Here 13 crystals of three elements are compared by their Young's modulus and bulk modulus, each value calculated with MACE-MPA-0 as implemented in MACE 0.3.16.

| crystal | Young's modulus (GPa) | bulk modulus (GPa) |
|---|---|---|
| SrCaMg4 (P6_3mc) | 42.4 | 28 |
| NiAg2Sn (F-43m) | 48.4 | 99 |
| Li9Sb2As (Cmcm) | 64.0 | 33 |
| Hf4SeS7 (R3m) | 65.7 | 41 |
| Hf3SnS8 (P2) | 83.2 | 69 |
| LaHO (Fddd) | 83.9 | 81 |
| VPt4Ge (P-6m2) | 88.9 | 204 |
| Sr3Cd2O5 (Immm) | 96.3 | 78 |
| VIrSi2 (Pmc2_1) | 103.5 | 174 |
| CrPbO4 (Cmmm) | 131.5 | 145 |
| Cr3WO8 (Pm) | 148.8 | 113 |
| YCo3Ir2 (P6/mmm) | 186.0 | 161 |
| Ni2CuIr (I4/mmm) | 245.7 | 219 |

The Young's modulus ranges from 42.4 GPa for SrCaMg4 up to 245.7 GPa for Ni2CuIr. Next, set Young's modulus against bulk modulus. On the whole, the crystals with a higher Young's modulus are those with a higher bulk modulus. Cr3WO8 runs against this trend. Its Young's modulus is higher than that of VPt4Ge (148.8 GPa against 88.9 GPa), yet its bulk modulus is lower (113 GPa against 204 GPa). Likewise, compare Hf3SnS8 with NiAg2Sn. The Young's modulus of Hf3SnS8 is higher (83.2 GPa versus 48.4 GPa), and still its bulk modulus of 69 GPa is lower than that of NiAg2Sn, which is 99 GPa. Among the crystals, 3 contain iridium. Their mean Young's modulus is 178.4 GPa, while that of the others is 85.3 GPa.